Minimum direct gap and lattice parameter a of crystals of space group R3m that contain tellurium

For 7 crystals of space group R3m that contain tellurium, the minimum direct gap and lattice parameter a were calculated with PW91, using SIESTA, and are listed in the table. Mean atomic masses are derived from the formulas and are not outputs of the calculations.

| crystal | minimum direct gap (eV) | mean atomic mass (u) | a (Å) |
|---|---|---|---|
| Ba4GeTe4Se | 0.86 | 121 | 4.82 |
| MgCd4Te2Se3 | 0.36 | 97 | 4.48 |
| MgCdTe2 | 1.29 | 98 | 4.66 |
| Zn2Cd3Hg2Te7 | 0.27 | 126 | 4.56 |
| Cd4HgTe5 | 0.27 | 129 | 4.69 |
| ZnCdTe2 | 0.63 | 108 | 4.55 |
| Mg3Cd2TeS4 | 0.42 | 55 | 4.22 |

- The lattice parameter a ranges from 4.22 Å for Mg3Cd2TeS4 to 4.82 Å for Ba4GeTe4Se.
- As a rule, the mean atomic mass is higher where the lattice parameter a is larger, though the trend is not strict.
- One exception is Ba4GeTe4Se. Its lattice parameter a of 4.82 Å is larger than the 4.56 Å of Zn2Cd3Hg2Te7, but its mean atomic mass, 121 u, is lower than that of Zn2Cd3Hg2Te7, 126 u.
- The 3 crystals that contain magnesium have a mean lattice parameter a of 4.45 Å, while the others have a mean of 4.66 Å.